Calculated density, formation energy and volume per atom of crystals that contain sulfur

For 12 crystals that contain sulfur, the density, formation energy and volume per atom were calculated with optB88-vdW, using CP2K. The table collects the results. Mean atomic masses are given by the formula of each crystal and are not results of the calculations.

| crystal | structure | density (g/cm³) | formation energy (eV/atom) | volume per atom (Å³) | mean atomic mass (u) |
|---|---|---|---|---|---|
| PtTeS | R3m | 8.7 | -0.04 | 22.6 | 118.2 |
| TaReS4 | P-6m2 | 7.3 | -0.94 | 18.8 | 82.6 |
| TaWS4 | P-3m1 | 7.2 | -1.19 | 18.9 | 82.2 |
| Cd3SeS2 | C2/m | 6.0 | -0.66 | 22.1 | 80.1 |
| GaInTeS | Fmmm | 5.1 | -0.41 | 28.3 | 86.1 |
| MoSn2Se3S3 | Cm | 5.0 | -0.40 | 24.5 | 74.1 |
| Cs2Pd3S4 | Fmmm | 4.9 | -0.89 | 26.8 | 79.3 |
| Zr3Se2S4 | P-3m1 | 4.3 | -1.68 | 23.8 | 62.2 |
| TiNbSeS3 | P3m1 | 4.3 | -1.25 | 20.5 | 52.7 |
| WS3 | P6/mmm | 4.2 | -0.24 | 27.9 | 70.0 |
| ZrSnS4 | P2/m | 4.0 | -1.10 | 23.2 | 56.4 |
| WS3 | P-42_1m | 3.7 | -0.42 | 31.2 | 70.0 |

As a rule, though not without exceptions, a higher mean atomic mass goes with a higher density in this table. Compare WS3 (P-42_1m) with TiNbSeS3: a higher mean atomic mass for WS3 (P-42_1m) (70.0 u against 52.7 u) comes with a lower density (3.7 g/cm³ against 4.3 g/cm³). Although WS3 (P-42_1m) has the heavier atoms, it is the less dense of the two. Its atoms take up more room, 31.2 Å³ against 20.5 Å³ for TiNbSeS3, and that is the reason. PtTeS has the highest density in the table, 8.7 g/cm³, and WS3 (P-42_1m) has the lowest, at 3.7 g/cm³.